Calculated densities of states near the Fermi level are given for 7 crystals of three elements. The calculations were done with rSCAN in VASP 6.6.1. A separate method, r2SCAN, was used earlier to relax the structures. No calculation gives the mean atomic mass. It is read from the formula.

| crystal | structure | DOS within 0.2 eV of the Fermi level (states/eV per atom) | mean atomic mass (u) |
|---|---|---|---|
| SrNbO3 | cubic perovskite | 0.245 | 46 |
| HfTi3Si4 | Pm | 0.267 | 54 |
| In3Ni2Ag | Cmmm | 0.491 | 95 |
| Nb3MoO6 | R3 | 0.648 | 47 |
| Nb3Ga2W3 | R32 | 0.972 | 121 |
| SrPt2O6 | P-31m | 1.008 | 64 |
| Nb6AuPt | Pm-3 | 1.162 | 119 |

At the top of the range in density of states near the Fermi level stands Nb6AuPt, with 1.162 states/eV per atom. At the bottom stands SrNbO3, with 0.245 states/eV per atom. On the whole, the mean atomic mass is higher in crystals whose density of states near the Fermi level is higher. The trend is not without exceptions. One exception is Nb3MoO6 compared with HfTi3Si4: Nb3MoO6 has the higher density of states near the Fermi level of the two (0.648 states/eV per atom against 0.267 states/eV per atom), yet its mean atomic mass is lower (47 u against 54 u).